**Crystals of space group P4/mmm that contain carbon compared by lattice parameter c, c-axis Drude plasma energy and maximum zone-centre phonon frequency without LO shift**

None of the values below were measured. The lattice parameter c, c-axis Drude plasma energy and maximum zone-centre phonon frequency without LO shift of these 8 crystals of space group P4/mmm that contain carbon were calculated with r2SCAN in the unnamed code.

\begin{tabular}{lrrr}
\hline
crystal & c (Å) & c-axis Drude plasma energy (eV) & max. phonon at Γ, no LO shift (cm⁻¹) \\
\hline
ZrNbC2 & 4.57 & 6.427 & 618.04 \\
HfNbC2 & 4.55 & 6.679 & 614.52 \\
HfTaC2 & 4.54 & 7.039 & 628.24 \\
HfTiC2 & 4.49 & 3.750 & 651.37 \\
TaNbC2 & 4.47 & 7.962 & 607.71 \\
ZrVC2 & 4.41 & 5.631 & 728.75 \\
TiNbCN & 4.36 & 7.574 & 596.89 \\
TiVC2 & 4.22 & 5.781 & 681.80 \\
\hline
\end{tabular}

By and large, the higher the c-axis Drude plasma energy, the lower the maximum zone-centre phonon frequency without LO shift. HfTaC2 and ZrNbC2 go against this tendency. HfTaC2 has the higher c-axis Drude plasma energy (7.039 eV against 6.427 eV), yet its maximum zone-centre phonon frequency without LO shift is higher than that of ZrNbC2: 628.24 cm⁻¹ compared with 618.04 cm⁻¹. Among the 4 crystals that contain niobium, the mean c-axis Drude plasma energy is 7.160 eV. For all the others it is 5.550 eV. Looking at c-axis Drude plasma energy alone, TaNbC2 leads with 7.962 eV, and HfTiC2 trails with 3.750 eV.